# Results for crystals that contain zinc: elastic constant C11, formation energy and band gap

The table below lists the elastic constant C11, formation energy and band gap of 13 crystals that contain zinc, calculated with PBEsol in VASP 6.6.1.

\begin{tabular}{lrrrr}
\hline
crystal & structure & C11 (GPa) & formation energy (eV/atom) & band gap (eV) \\
\hline
MgZn2SeS2 & I-4m2 & 111.63 & -0.952 & 1.93 \\
MgZn2CdS4 & R3m & 99.81 & -0.890 & 1.59 \\
YZnPt & I4mm & 135.45 & -0.753 & 0.00 \\
Zn3CdS4 & P-43m & 98.12 & -0.751 & 1.72 \\
LuZnAgP2 & P3m1 & 175.24 & -0.672 & 0.36 \\
CaZn2Sb2 & P-3m1 & 92.83 & -0.432 & 0.00 \\
Zn4TeSe3 & Pm-3m & 133.72 & -0.313 & 0.00 \\
YZnPb & half-Heusler & 92.85 & -0.282 & 0.00 \\
ZnNi & P4/mmm & 262.57 & -0.273 & 0.00 \\
ZnGeAsP & P3m1 & 126.92 & -0.111 & 0.00 \\
Zn3BN3 & P4/mmm & 286.91 & -0.063 & 0.00 \\
ZnAgP & half-Heusler & 116.97 & 0.028 & 0.00 \\
Zn3Sb & Cu3Au type & 65.73 & 0.185 & 0.00 \\
\hline
\end{tabular}

In this set of crystals, the elastic constant C11 and the band gap do not appear to be related in any clear way. The elastic constant C11 ranges from 65.73 GPa for Zn3Sb to 286.91 GPa for Zn3BN3.